## Films that contain phosphorus: computed electron affinity, band gap, mean nearest-neighbour distance and ionisation energy

The table lists the electron affinity, band gap, mean nearest-neighbour distance and ionisation energy of 12 films that contain phosphorus, which we calculate with LDA in VASP.

| crystal | crystal structure | film | electron affinity (eV) | band gap (eV) | mean nearest-neighbour distance (Å) | ionisation energy (eV) |
|---|---|---|---|---|---|---|
| AlInAsP(11-20) | R3m | 4.1 Å | 3.966 | 1.746 | 2.371 | 5.71 |
| AlIn4As2P3(11-20) | R3m | 4.1 Å | 3.910 | 1.648 | 2.441 | 5.56 |
| B3PN2(100) | Imm2 | 5.5 Å | 4.547 | 1.516 | 1.557 | 6.06 |
| Ga3SbP2(11-20) | P3m1 | 4.0 Å | 3.947 | 1.506 | 2.326 | 5.45 |
| AlGa2P3(11-20) | P3m1 | 7.7 Å | 4.521 | 1.128 | 2.315 | 5.65 |
| In3AsP2(11-20) | P3m1 | 8.3 Å | 4.179 | 1.094 | 2.521 | 5.27 |
| Ga2In2As3P(11-20) | R3m | 8.2 Å | 4.176 | 1.039 | 2.437 | 5.22 |
| Al5SbAs3P(11-20) | R3m | 8.1 Å | 4.506 | 0.865 | 2.420 | 5.37 |
| GaIn2AsP2(010) | Imm2 | 18.3 Å | 4.362 | 0.770 | 2.417 | 5.13 |
| Ga4BiSbP2(11-20) | – | 8 Å, Bi at the surface | 4.036 | 0.737 | 2.405 | 4.77 |
| In5SbAs2P2(100) | I-4m2 | 8.6 Å | 4.246 | 0.666 | 2.569 | 4.91 |
| B3SbAsP(11-20) | P3m1 | 6.8 Å | 5.060 | 0.240 | 1.997 | 5.30 |

B3PN2(100) gives the highest ionisation energy, 6.06 eV. At the other end, Ga4BiSbP2(11-20) gives 4.77 eV. In most cases a larger band gap comes with a higher ionisation energy.

A comparison of GaIn2AsP2(010) and B3SbAsP(11-20) runs against this tendency. GaIn2AsP2(010) has the larger band gap of the two (0.770 eV against 0.240 eV), while its ionisation energy (5.13 eV) is lower than that of B3SbAsP(11-20) (5.30 eV). In3AsP2(11-20) and Al5SbAs3P(11-20) also depart from the tendency. In3AsP2(11-20) has the larger band gap of the two, at 1.094 eV against 0.865 eV, yet its ionisation energy of 5.27 eV is lower than the 5.37 eV of Al5SbAs3P(11-20). The 5 crystals that contain antimony have a mean ionisation energy of 5.16 eV, and the others have one of 5.51 eV.